Minimum direct gap and effective electron mass, computed for crystals that contain cadmium

Below you'll find the minimum direct gap and effective electron mass of 15 crystals that contain cadmium. Everything was calculated in GPAW at the GLLB-SC level. The structures themselves were relaxed beforehand with PBEsol. Keep in mind that some of these crystals exist only on paper, and calculations of this kind can't say whether every one of them can be made.

| crystal | structure | minimum direct gap (eV) | electron mass (mₑ) |
|---|---|---|---|
| ZnCdHgTe3 | Imm2 | 0.8 | 0.052 |
| ZnCd2HgTe4 | P-4m2 | 0.9 | 0.058 |
| CdHgS2 | P-4m2 | 1.1 | 0.095 |
| ZnCdTe2 | R3m | 1.4 | 0.095 |
| ZnCd3Te4 | P3m1 | 1.4 | 0.099 |
| BeCd2HgTe4 | Pmm2 | 1.3 | 0.103 |
| BeCd2HgSe4 | Pmm2 | 1.3 | 0.112 |
| Cd3HgSeS3 | P3m1 | 1.3 | 0.113 |
| Zn3CdSe3S | R3m | 2.2 | 0.132 |
| MgCdTe2 | R3m | 2.4 | 0.144 |
| ZnCd2HgS4 | P-4m2 | 1.8 | 0.147 |
| Mg3CdSeS3 | P3m1 | 4.0 | 0.277 |
| Li2CdSiSe4 | I-4 | 4.3 | 0.298 |
| Cd2HgF6 | Immm | 4.6 | 0.485 |
| CdGePbS4 | I-4 | 3.7 | 1.081 |

Of all the crystals listed, CdGePbS4 comes out with the largest effective electron mass, 1.081 mₑ, while ZnCdHgTe3 has the smallest, 0.052 mₑ. In most cases, a crystal with a larger effective electron mass also has a larger minimum direct gap. It doesn't hold for BeCd2HgTe4 compared with ZnCdTe2. Its effective electron mass is larger (0.103 mₑ against 0.095 mₑ), yet its minimum direct gap, at 1.3 eV, is smaller than that of ZnCdTe2, at 1.4 eV.